Listed below are 11 crystals that contain germanium, each with its density, mean nearest-neighbour distance, density of states near the Fermi level and formation energy, all calculated with r2SCAN as implemented in VASP.

| crystal | structure | density (g/cm³) | mean nearest-neighbour distance (Å) | DOS within 0.2 eV of the Fermi level (states/eV per atom) | formation energy (eV/atom) |
|---|---|---|---|---|---|
| Si3Ge3PbC | P3m1 | 5.26 | 2.26 | 0.073 | 0.306 |
| Si4GeC3 | Pm | 3.69 | 1.96 | 0.093 | 0.055 |
| GeSn2C7 | Imm2 | 5.58 | 1.76 | 0.128 | 1.032 |
| CaSiGe | R3m | 3.37 | 2.68 | 0.188 | -0.480 |
| NiIr3Si3Ge | Pm | 11.63 | 2.40 | 0.240 | -0.594 |
| Ta2GeC | Immm | 12.26 | 2.26 | 0.245 | -0.203 |
| NbWSi2Ge2 | Amm2 | 8.95 | 2.67 | 0.252 | -0.198 |
| CuGe2Te2Se | Imm2 | 5.84 | 2.52 | 0.445 | -0.055 |
| Sc2Ge2B | I4/mmm | 4.24 | 2.24 | 0.486 | -0.175 |
| Ti3MoSi3Ge | Pmm2 | 5.57 | 2.56 | 0.496 | -0.393 |
| SrGeCO | P3m1 | 4.07 | 2.10 | 0.941 | 0.112 |

At the extremes of the table are GeSn2C7, whose formation energy of 1.032 eV/atom is the highest formation energy listed, and NiIr3Si3Ge, whose formation energy of -0.594 eV/atom is the lowest formation energy. As a rule, though with some exceptions, the crystals with a higher formation energy are those with a smaller mean nearest-neighbour distance. NbWSi2Ge2 departs from this tendency. Its formation energy is higher than that of NiIr3Si3Ge (-0.198 eV/atom against -0.594 eV/atom), yet its mean nearest-neighbour distance is larger (2.67 Å against 2.40 Å). The 5 crystals that contain carbon have a mean formation energy of 0.260 eV/atom, compared with -0.316 eV/atom for the remainder.